We calculated the effective hole mass and volume per atom of 18 crystals that contain oxygen with MS2, using VASP 6.6.1, and the results are collected in the table. The mean atomic mass in the table is taken from the formula rather than from the calculations.

```
crystal             hole mass (mₑ)  mean atomic mass (u)  volume per atom (Å³)
ZrSi2GeO8 (C2/m)             1.510                  29.0                  9.43
MgZnO2 (P4/mmm)              0.740                  30.4                  9.53
TiGe3O8 (Immm)               1.479                  32.8                  9.81
GeSnO4 (Cmmm)                1.368                  42.6                 10.82
HfGeO4 (Cmmm)                1.683                  52.5                 10.98
Sc2AlBiO6 (R3)               4.917                  42.2                 11.57
SnO2 (rutile)                1.409                  50.2                 12.12
TaAlPb2O6 (P4/mmm)           0.453                  71.8                 12.16
TaSbO5 (P2/m)                1.593                  54.7                 12.22
TiSnO3 (Amm2)                0.433                  42.9                 12.35
TiSnPb2O6 (Fm-3m)            0.521                  67.7                 12.73
LaScO3 (R-3c)                0.872                  46.4                 13.32
CaZr2PbO6 (I-42m)            1.172                  52.6                 13.51
Sr2ZrHfO6 (C2/m)             2.091                  54.1                 13.75
Sr2TiPbO6 (Amm2)             1.243                  52.6                 13.94
SrSb2O6 (P-31m)              3.925                  47.5                 14.62
K2Y2S3O (Pm)                 0.722                  46.0                 23.95
Cs2O (R-3m)                  2.613                  93.9                 35.02
```

The largest effective hole mass in the table belongs to Sc2AlBiO6, at 4.917 mₑ, and the smallest to TiSnO3, at 0.433 mₑ. The volume per atom and the effective hole mass do not appear to be connected in any evident way here.